## Antimony-doped crystals that contain oxygen: change in volume per atom, distance to the site's neighbours and substitution energy

We calculated the change in volume per atom, distance to the site's neighbours and substitution energy of 10 antimony-doped crystals that contain oxygen with SevenNet-l3i5, using SevenNet. The table shows the results.

```
crystal    crystal structure                                                             defect  change in volume (%)  mean distance to neighbours (Å)  substitution energy (eV)
ZrHfSi2O8              I-4m2                                         Sb-doped, cell of 36 atoms                 3.058                           1.9122                       6.4
SiO2                     R32                                         Sb-doped, cell of 27 atoms                 4.982                           1.9933                       5.8
Si2N2O                Cmc2_1                                         Sb-doped, cell of 30 atoms                 3.310                           2.0276                       5.7
GeO2                P4_2/mnm  Sb-doped, −2% biaxial strain in the (001) plane, cell of 24 atoms                 3.175                           1.9997                       1.9
SiGeSn2O8               Cmmm                                         Sb-doped, cell of 24 atoms                 1.522                           2.0654                       1.4
HfPbO3                  Pbam                                         Sb-doped, cell of 40 atoms                 0.600                           2.2975                       1.1
TiSnO4                 I-4m2                                         Sb-doped, cell of 30 atoms                 0.625                           2.0466                       1.0
SiGe3O8                  R-3                                         Sb-doped, cell of 24 atoms                 3.334                           2.0376                       0.8
Cu2O                   Pn-3m                                         Sb-doped, cell of 24 atoms                −0.341                           2.1835                      −0.3
PbO2                    Pa-3                                         Sb-doped, cell of 24 atoms                −2.349                           2.0470                      −2.5
```

As a tendency, the change in volume per atom decreases as the distance to the site's neighbours increases, so crystals with a larger distance to the site's neighbours mostly show a smaller change in volume per atom. The tendency does not hold for Sb-doped SiGe3O8 and Sb-doped ZrHfSi2O8. Although the distance to the site's neighbours of Sb-doped SiGe3O8 is larger (2.0376 Å against 1.9122 Å), its change in volume per atom is larger (3.334 % against 3.058 %). Sb-doped HfPbO3 and Sb-doped PbO2 form another exception: Sb-doped HfPbO3 has the larger distance to the site's neighbours (2.2975 Å against 2.0470 Å), but its change in volume per atom of 0.600 % is larger than the −2.349 % of Sb-doped PbO2. Sb-doped TiSnO4 and Sb-doped PbO2 have nearly the same distance to the site's neighbours (2.0466 Å and 2.0470 Å) but clearly different changes in volume per atom (0.625 % and −2.349 %). All defects are neutral. Their energies refer to atoms exchanged with the pure elements.